## Calculated band gaps of crystals that contain lead

For 13 crystals that contain lead, the band gaps were calculated in SIESTA with PBEsol, and the table collects the results. The structures had been relaxed beforehand with LDA. The mean atomic mass was not a calculated result but followed from the formula.

| crystal | structure | band gap (eV) | mean atomic mass (u) |
|---|---|---|---|
| Ti2Sn2Pb3C3 | R3m | 0.000 | 99 |
| CaPt3PbO8 | R3m | 0.300 | 74 |
| CaZrAl2Pb2 | I4mm | 0.000 | 100 |
| CaPbH4 | P-6m2 | 0.000 | 42 |
| Si3Sn2Pb2C3 | R3m | 0.000 | 77 |
| SrZrTiPbO6 | I-4 | 2.429 | 53 |
| Pb4Te3Se | R-3m | 0.540 | 161 |
| CdPbTe2 | R-3m | 0.000 | 144 |
| Ge2Sn2Pb3C3 | R3m | 0.000 | 104 |
| HfPbO3 | cubic perovskite | 2.378 | 87 |
| La2HfPbO6 | P2_1/c | 2.666 | 76 |
| Cs2Pb2Br3Cl3 | Cm | 1.597 | 103 |
| Pb2SeS | C2/m | 0.174 | 131 |

Averaged over the 4 crystals that contain oxygen, the band gap was 1.943 eV, compared with 0.257 eV for the others. No clear relation between band gap and mean atomic mass showed up in this table.